# Density of states near the Fermi level and work function for a set of films with (100) faces that contain aluminium

The table covers 11 films with (100) faces that contain aluminium. Their density of states near the Fermi level and work function were not measured but calculated, using PBEsol as implemented in GPAW. The structures used here had first been relaxed with PBE.

| crystal | crystal structure | film | DOS within 0.2 eV of the Fermi level (states/eV per atom) | work function (eV) |
|---|---|---|---|---|
| TaAl3(100) | I4/mmm | 5.8 Å | 0.61 | 4.446 |
| TiAl4(100) | C2/m | 10.9 Å | 0.54 | 4.445 |
| AlNiCu(100) | Imm2 | 6.9 Å | 0.58 | 4.408 |
| AlPd4Si3(100) | – | 11 Å, Al at the surface | 0.47 | 4.295 |
| TiAl2(100) | Cmmm | 11.8 Å | 0.64 | 4.243 |
| AlCoAg(100) | I4mm | 7.3 Å | 1.05 | 4.142 |
| Al2Cd(100) | I4/mmm | 9.1 Å | 0.37 | 3.983 |
| LaAl3Cu(100) | I4mm | 6.5 Å | 0.64 | 3.835 |
| LiYAlSi2(100) | Imm2 | 4.0 Å | 0.56 | 3.458 |
| Ti3AlSi2(100) | – | 10 Å, Al at the surface | 0.70 | 3.413 |
| Y2AlGe2Sn(100) | C2/m | 20.8 Å | 0.44 | 3.074 |

Across these crystals, the work function and the density of states near the Fermi level varied without any clear relation to each other.